Computed net spin moment per atom, surface energy, ionisation energy and mean nearest-neighbour distance of some films that contain oxygen

The table below lists the net spin moment per atom, surface energy, ionisation energy and mean nearest-neighbour distance of 8 films that contain oxygen, as calculated with HSE06 in the unnamed code.

```
crystal           crystal structure    film  net moment per atom (μB)  surface energy (J/m²)  ionisation energy (eV)  mean nearest-neighbour distance (Å)
Mg4VO5(001)                    I4/m   6.4 Å                     0.300                  1.019                     2.9                               2.0856
MoO2(311)                  fluorite   8.9 Å                     0.667                  2.096                     5.4                               1.9869
MgVO3(110)                     Cmcm  18.6 Å                     0.200                  1.285                     5.7                               1.7946
La2MgMnO6(11-20)                R-3   8.2 Å                     0.300                  1.196                     6.9                               1.9683
CoAs2O6(11-20)                P-31m   4.8 Å                     0.333                  1.127                     8.6                               1.7552
Nb2Cu3O8(001)                   P-1  11.5 Å                     0.231                  0.840                     8.7                               1.8743
CuWO4(001)                     P2/c  10.0 Å                     0.167                  0.874                     8.7                               1.8202
NiWO4(010)                     P2/c   5.6 Å                     0.333                  0.827                     9.1                               1.7993
```

Looking down the column for surface energy, we find the highest value for MoO2(311) (2.096 J/m²) and the lowest for NiWO4(010) (0.827 J/m²). On the whole, the ionisation energy is lower where the surface energy is higher, though the tendency is not without exceptions. Not every pair fits, however. For MgVO3(110) and Mg4VO5(001) the surface energy is 1.285 J/m² and 1.019 J/m², and the ionisation energy is 5.7 eV and 2.9 eV, so the higher surface energy here goes with the higher ionisation energy.